### Calculated density and mean nearest-neighbour distance of crystals of space group Imm2

Calculated values of density and mean nearest-neighbour distance are given below for 9 crystals of space group Imm2. All were obtained with r2SCAN in the unnamed plane-wave code.

\begin{tabular}{lrr}
\hline
crystal & density (g/cm³) & mean nearest-neighbour distance (Å) \\
\hline
Na3LiCu4O4 & 3.86 & 1.9567 \\
TiNb3N4 & 7.51 & 2.1947 \\
NbWC2 & 11.38 & 2.1973 \\
Al2Ga2InP5 & 3.59 & 2.3885 \\
AlGaBSb3 & 5.18 & 2.5057 \\
AlIn2As3 & 5.04 & 2.5183 \\
Sc2GeTe2S2 & 4.54 & 2.5788 \\
Zr3Mn3Ir3SiGe2 & 11.21 & 2.6480 \\
Eu2MnCrSb4 & 7.06 & 2.9835 \\
\hline
\end{tabular}

At the ends of the range of the density stand NbWC2 (11.38 g/cm³) and Al2Ga2InP5 (3.59 g/cm³). No clear relation between the mean nearest-neighbour distance and the density is found in this table. Nearly equal values of the mean nearest-neighbour distance are found for TiNb3N4 and NbWC2 (2.1947 Å, 2.1973 Å), but the density is clearly different (7.51 g/cm³ against 11.38 g/cm³). A mean density of 4.60 g/cm³ is obtained for the 3 crystals that contain aluminium, compared with 7.59 g/cm³ for the rest.